Calculations with r2SCAN in the unnamed plane-wave code supplied the density and volume per atom for the 15 crystals of three elements listed here. No calculation was needed for the mean atomic mass, which is fixed by the composition of each crystal.

```
crystal   structure  mean atomic mass (u)  density (g/cm³)  volume per atom (Å³)
Hf2InC         R-3m                 121.0             11.4                  17.6
Mn3CdTe4      P-43m                  98.5              5.0                  33.0
WSiGe          Pmmn                  94.9             11.1                  14.2
LaMgAg2     Heusler                  94.7              6.6                  23.7
BaAuO2         C2/m                  91.6              8.4                  18.1
HfVNi4         Pmmn                  77.4             10.2                  12.6
ZrWN2          P3m1                  75.8             11.4                  11.1
ZnSnN2       Pna2_1                  53.0              6.5                  13.5
AlInP2       Pmc2_1                  50.9              3.7                  23.0
HfV3N4       I4/mmm                  48.4              8.5                   9.5
Cr3CuC        Pm-3m                  46.3              7.1                  10.9
Sc2InN3       P-3m1                  41.1              5.8                  11.8
TiNbO4           Cm                  34.1              4.5                  12.7
ScTiN2       P4/nmm                  30.2              4.8                  10.4
SiGeO4       Pmn2_1                  27.5              5.3                   8.5
```

The spread in volume per atom is bounded by SiGeO4, at 8.5 Å³, and Mn3CdTe4, at 33.0 Å³. Broadly speaking, volume per atom and mean atomic mass increase together in this table. The trend fails for LaMgAg2 against Hf2InC: LaMgAg2 leads in volume per atom (23.7 Å³ against 17.6 Å³), but its mean atomic mass is lower (94.7 u against 121.0 u). The comparison of AlInP2 with WSiGe yields a further exception. Here AlInP2 shows the larger volume per atom, 23.0 Å³ against 14.2 Å³ for WSiGe, and still its mean atomic mass is lower, namely 50.9 u rather than 94.9 u. Averaged over the 5 crystals that contain nitrogen, the volume per atom is 11.3 Å³. For the remainder, the average is 17.4 Å³. Similar volumes per atom of 12.6 Å³ and 12.7 Å³ conceal a clear difference in mean atomic mass between HfVNi4 and TiNbO4: 77.4 u compared with 34.1 u.